We have now completed r2SCAN calculations in the unnamed code for 10 point defects in crystals that contain copper, and the table below gives the resulting change in volume per atom and density of states near the Fermi level for each of them.

\begin{tabular}{lrrrr}
\hline
crystal & crystal structure & defect & change in volume (\%) & DOS within 0.4 eV of the Fermi level (states/eV per atom) \\
\hline
CuPd & CsCl type & 6.25\% Pt & 1.166 & 0.927 \\
Al4CuPt3 & R3 & 12.5\% Sn & 3.861 & 0.247 \\
Al2Cu & I4/mcm & 3.12\% Sb & 1.465 & 0.291 \\
Cu3SbS4 & I-42m & 12.5\% N & -5.721 & 0.401 \\
CuAg2Pd3Sn2 & Pmm2 & 25\% As & -1.130 & 0.379 \\
CuAsS & Pnma & P-doped, cell of 24 atoms & -0.058 & 0.147 \\
Al4Cu15 & P4/mmm & 12.5\% Zn & -0.139 & 0.300 \\
CaCuO2 & P4/mmm & Te-doped, cell of 32 atoms & 3.936 & 0.133 \\
Cu6PtAs & Fm-3m & Pd-doped, cell of 32 atoms & -0.155 & 0.318 \\
LaCuO3 & R-3c & 12.5\% Cd & 3.077 & 0.237 \\
\hline
\end{tabular}

Of all the entries, Te-doped CaCuO2 shows the largest change in volume per atom, namely 3.936 %, and Cu3SbS4 with 12.5% N the smallest, namely -5.721 %. The table suggests that a larger change in volume per atom goes, more often than not, with a lower density of states near the Fermi level. This tendency does not hold everywhere. CuPd with 6.25% Pt has a larger change in volume per atom than Pd-doped Cu6PtAs (1.166 % against -0.155 %), yet its density of states near the Fermi level of 0.927 states/eV per atom is higher than the 0.318 states/eV per atom of Pd-doped Cu6PtAs.